GPAW was used with LDA to calculate the mean nearest-neighbour distance, formation energy and minimum direct gap of the 8 crystals of space group Pm tabulated below. Mean atomic mass depends only on the formula, so it is listed as given rather than computed.

| crystal | mean nearest-neighbour distance (Å) | formation energy (eV/atom) | mean atomic mass (u) | minimum direct gap (eV) |
|---|---|---|---|---|
| Hg4ICl7 | 2.524 | -0.7131 | 98.12 | 0.6 |
| Mg3Cd4HgSe8 | 2.565 | -0.7589 | 84.68 | 0.7 |
| Ge3Sn3N8 | 1.897 | -0.0757 | 49.01 | 0.9 |
| KTlH4N2 | 1.397 | -0.3255 | 34.44 | 1.5 |
| Na2TeH2O | 1.635 | -0.8856 | 31.93 | 1.7 |
| RbKH4N2 | 1.464 | -0.5238 | 19.58 | 2.2 |
| Pb4ICl7 | 2.871 | -1.2831 | 100.32 | 2.9 |
| Ba4ICl7 | 3.079 | -2.7268 | 77.03 | 3.9 |

On the whole, mean nearest-neighbour distance and formation energy move in opposite directions: where the mean nearest-neighbour distance is larger, the formation energy tends to be lower. The trend does not hold for Hg4ICl7 and Na2TeH2O. Although Hg4ICl7 has the larger mean nearest-neighbour distance of the two (2.524 Å versus 1.635 Å), its formation energy of -0.7131 eV/atom is higher than that of Na2TeH2O (-0.8856 eV/atom). The values of formation energy span from -2.7268 eV/atom (Ba4ICl7) up to -0.0757 eV/atom (Ge3Sn3N8). Of the crystals in the table, 3 contain chlorine. Their mean formation energy is -1.5743 eV/atom, whereas the others average -0.5139 eV/atom.